## Maximum zone-centre phonon frequency without LO shift, elastic constant C33, elastic constant C44 and transverse speed of sound of crystals of three elements

Here 10 crystals of three elements appear with their maximum zone-centre phonon frequency without LO shift, elastic constant C33, elastic constant C44 and transverse speed of sound, each computed with PET-OMAD-S using UPET 0.3.1.

| crystal | structure | max. phonon at Γ, no LO shift (cm⁻¹) | C33 (GPa) | C44 (GPa) | transverse speed of sound (km/s) |
|---|---|---|---|---|---|
| CaAl2C2 | P-3m1 | 577.33 | 237 | 106.3 | 5.9 |
| Ti2NCl | P-6m2 | 484.29 | 251 | 118.4 | 4.6 |
| Si7GeSn2 | R3m | 472.09 | 138 | 29.6 | 3.1 |
| AlInS3 | R-3 | 375.53 | 139 | 28.3 | 3.0 |
| ScHfRu2 | P4/mmm | 285.63 | 308 | 53.9 | 2.6 |
| TaSiBi | P4/nmm | 343.80 | 156 | 97.1 | 2.4 |
| KBrF4 | I4/mcm | 507.97 | 36 | 9.5 | 1.8 |
| GaPt6Pb | P4/mmm | 186.43 | 251 | 60.3 | 1.7 |
| ZnHg5Te6 | P31m | 171.03 | 76 | 11.7 | 1.3 |
| SrWSe4 | I4_1/a | 314.09 | 40 | 11.9 | 1.3 |

The maximum zone-centre phonon frequency without LO shift ranges from 171.03 cm⁻¹ for ZnHg5Te6 to 577.33 cm⁻¹ for CaAl2C2. A higher maximum zone-centre phonon frequency without LO shift tends to go with a higher transverse speed of sound. KBrF4 and AlInS3 go against this tendency: KBrF4 has the higher maximum zone-centre phonon frequency without LO shift (507.97 cm⁻¹ against 375.53 cm⁻¹), yet its transverse speed of sound is lower (1.8 km/s against 3.0 km/s).